I ran 8 elemental crystals through VASP at the r2SCAN+rVV10 level. The table gives their Poisson's ratio, shear modulus, density and volume per atom.

```
crystal  structure  Poisson's ratio  shear modulus (GPa)  density (g/cm³)  volume per atom (Å³)
Os             hcp             0.24               279.40           22.569                  14.0
W              bcc             0.29               162.49           19.481                  15.7
Ni             hcp             0.31                93.16            9.323                  10.5
Si        P6_3/mmc             0.22                67.94            2.329                  20.0
As           Pm-3m             0.28                44.94            6.308                  19.7
Sn           Pm-3m             0.35                18.71            6.998                  28.2
Pb         diamond             0.36                 9.62            8.412                  40.9
Te            Pmma             0.41                 7.89            6.581                  32.2
```

There is a rough inverse trend. A higher shear modulus mostly comes with a smaller volume per atom. The trend breaks for Os and Ni. Their shear moduli are 279.40 GPa and 93.16 GPa, their volumes per atom 14.0 Å³ and 10.5 Å³. So Os has the higher shear modulus but a larger volume per atom. Te has the lowest shear modulus here, 7.89 GPa. At the other end is Os, with 279.40 GPa.